### Calculated work function and maximum atomic spin moment of films with (110) faces

For 12 films with (110) faces, the work function and maximum atomic spin moment were calculated with PBEsol using VASP, and the results are given below.

```
crystal         crystal structure                    film  work function (eV)  max. spin moment of an atom (μB)
Mn2Fe3Ni5(110)                  –  9 Å, Mn at the surface                4.46                              3.72
MnCo(110)               CsCl type                   6.0 Å                4.80                              3.19
Fe2Ni2Ru(110)                   –  8 Å, Ru at the surface                4.80                              2.67
Fe3Ni2(110)                  C2/m                   7.5 Å                4.49                              2.81
AlFe2Co(110)               P4/mmm                   3.9 Å                4.64                              2.46
TiFeSb(110)                     –  8 Å, Ti at the surface                4.16                              1.67
AlCoAgIr(110)                   –  8 Å, Ag at the surface                4.90                              1.46
Ni6PdPt(110)                    –  8 Å, Pt at the surface                5.37                              0.76
FeNi(110)                  P4/mmm                  14.0 Å                4.73                              2.91
FePt2Ru(110)                    –  8 Å, Ru at the surface                5.31                              2.75
GaFe3(110)                  Fm-3m                   8.0 Å                4.80                              2.52
InCo(110)               CsCl type                  13.0 Å                4.67                              0.12
```

Sorting by maximum atomic spin moment gives no clear order in work function. The largest work function in the table belongs to Ni6PdPt(110) (5.37 eV), the smallest to TiFeSb(110) (4.16 eV).